Maximum atomic spin moment and defect formation energy of fluorine interstitials

For 9 fluorine interstitials, the table gives the maximum atomic spin moment and defect formation energy that PBEsol calculations in GPAW yield.

| crystal | crystal structure | defect | max. spin moment of an atom (μB) | defect formation energy (eV) |
|---|---|---|---|---|
| Ge2BiSbTe5 | Cm | F interstitial, cell of 37 atoms | 0.08 | -1.44 |
| ScAl2InO6 | R3 | F interstitial, cell of 41 atoms | 0.11 | 1.75 |
| ZrHfTiGeO8 | I-4 | F interstitial, cell of 25 atoms | 0.15 | 1.21 |
| Mg2VBO6 | R3 | F interstitial, cell of 41 atoms | 0.25 | 0.42 |
| SnO2 | P4_2/mnm | F interstitial, cell of 25 atoms | 0.28 | 1.17 |
| SrF2 | fluorite | F interstitial, cell of 25 atoms | 0.33 | 0.72 |
| SrCaF4 | R-3m | F interstitial, cell of 25 atoms | 0.42 | 0.80 |
| AlF3 | ReO3 type | F interstitial, cell of 33 atoms | 0.58 | 1.67 |
| RbKRhF6 | F-43m | F interstitial, cell of 37 atoms | 0.78 | 0.57 |

Of all entries, the F interstitial in ScAl2InO6 has the highest defect formation energy, at 1.75 eV, and the F interstitial in Ge2BiSbTe5 the lowest defect formation energy, at -1.44 eV. Knowing the defect formation energy of a crystal in this table tells us little about its maximum atomic spin moment. The defect energies refer to neutral defects, with atoms exchanged with the pure elements.